Sheets that contain antimony compared by band gap and energy above the bulk

This memo covers 8 sheets that contain antimony. Their band gap and energy above the bulk come from PBE+D3(BJ) calculations run in GPAW and are given in the table that follows.

| crystal | form | band gap (eV) | energy above the bulk (J/m²) |
|---|---|---|---|
| CuSbPCl | 4 layers | 0.00 | 0.88 |
| SbP | 3 layers | 0.00 | 0.77 |
| VSbSe4 | 2 layers | 0.00 | 0.50 |
| TiSbTe2Se2 | 2 layers | 0.00 | 0.48 |
| Bi2SbAsTe5Se | single layer | 0.54 | 0.46 |
| SbAsTeSe2 | single layer | 0.81 | 0.45 |
| Bi3SbTe5Se | 2 layers | 0.50 | 0.44 |
| Bi4Sb2Te6Se3 | 2 layers | 0.43 | 0.43 |

In most rows, a higher energy above the bulk is paired with a smaller band gap. Treat this as a tendency, not a rule. When Bi2SbAsTe5Se and Bi4Sb2Te6Se3 are compared, the tendency is reversed: Bi2SbAsTe5Se has the higher energy above the bulk, 0.46 J/m² against 0.43 J/m², yet its band gap is larger, 0.54 eV against 0.43 eV. Of the crystals listed, CuSbPCl has the highest energy above the bulk (0.88 J/m²) and Bi4Sb2Te6Se3 has the lowest energy above the bulk (0.43 J/m²). For the 5 crystals that contain tellurium, the mean energy above the bulk comes to 0.45 J/m². For all others it comes to 0.72 J/m².